### Computed volume per atom and minimum optical phonon frequency of crystals of four elements

The following 12 crystals of four elements were calculated with PBEsol. The program was the unnamed code. The table shows their volume per atom and minimum optical phonon frequency. Unlike the other columns, the mean atomic mass requires no calculation. The formula determines it.

\begin{tabular}{lrrr}
\hline
crystal & volume per atom (Å³) & min. optical phonon at Γ (cm⁻¹) & mean atomic mass (u) \\
\hline
NiPdSiGe (P2\_1/m) & 13.889 & 106.3 & 66.5 \\
AlGa2InSe6 (R3) & 22.007 & 54.1 & 75.5 \\
Zn2InCuS4 (I-42m) & 19.964 & 81.2 & 54.7 \\
MgInAsSe (R3m) & 27.423 & 45.3 & 73.3 \\
NaVSO2 (P4/mmm) & 13.023 & -428.7 & 27.6 \\
In2CuAgS4 (I-4) & 22.235 & 49.4 & 66.2 \\
Al2In2As3P (Amm2) & 24.645 & 45.6 & 67.4 \\
La2MgTiO6 (R-3) & 11.961 & -50.5 & 44.6 \\
Ti2SnPb3O9 (P4/mmm) & 12.541 & -172.6 & 65.3 \\
K2SiI5Br (I4mm) & 36.652 & -33.0 & 91.2 \\
CaMgZnO3 (P3m1) & 13.556 & 72.3 & 29.6 \\
NaScZn4N4 (P2/m) & 11.235 & -78.5 & 38.5 \\
\hline
\end{tabular}

The volume per atom spans a range from 11.235 Å³ for NaScZn4N4 to 36.652 Å³ for K2SiI5Br. On the whole, the mean atomic mass is higher where the volume per atom is larger. This is a tendency, not a law. Not every pair follows this. NaVSO2 has a volume per atom of 13.023 Å³, and La2MgTiO6 one of 11.961 Å³. The mean atomic mass of NaVSO2 is lower, however, at 27.6 u compared with 44.6 u. We may divide the table into two groups. The 4 crystals that contain oxygen have a mean volume per atom of 12.770 Å³. The others have one of 22.256 Å³. A negative entry among the phonon frequencies marks an imaginary frequency. Its presence indicates that the structure, as given, is not stable.